Below are 9 crystals of space group P6_3/mmc. Their maximum instantaneous d-shell moment and quasiparticle mass enhancement were computed at the PBEsol+DMFT level with w2dynamics. All crystal structures had been optimized with PBEsol before the calculations. DMFT describes the paramagnet at 600 K.

| crystal | max. instantaneous moment of a d shell (μB) | mass enhancement |
|---|---|---|
| HfNbN2 | 1.58 | 1.031 |
| PdCN2 | 1.06 | 1.242 |
| CsNbCl3 | 1.67 | 1.413 |
| TiAg3 | 1.86 | 1.674 |
| Mn3Si | 2.25 | 2.607 |
| Mn3Al | 2.38 | 3.206 |
| Fe3Ge | 2.11 | 3.321 |
| GaFe3 | 2.19 | 3.796 |
| Fe3Sn | 2.25 | 4.316 |

There is a general trend between the quasiparticle mass enhancement and the maximum instantaneous d-shell moment. It is not strict, but a larger quasiparticle mass enhancement mostly means a larger maximum instantaneous d-shell moment. An exception to the trend: Fe3Ge has a larger quasiparticle mass enhancement than Mn3Si (3.321 against 2.607), but a smaller maximum instantaneous d-shell moment (2.11 μB against 2.25 μB). Likewise, GaFe3 does not follow the tendency when set beside Mn3Al. Its quasiparticle mass enhancement of 3.796 is larger than the 3.206 of Mn3Al. Its maximum instantaneous d-shell moment of 2.19 μB is nevertheless smaller than the 2.38 μB of Mn3Al. Of all the crystals, Mn3Al has the largest maximum instantaneous d-shell moment, with 2.38 μB. At the other end stands PdCN2, with 1.06 μB.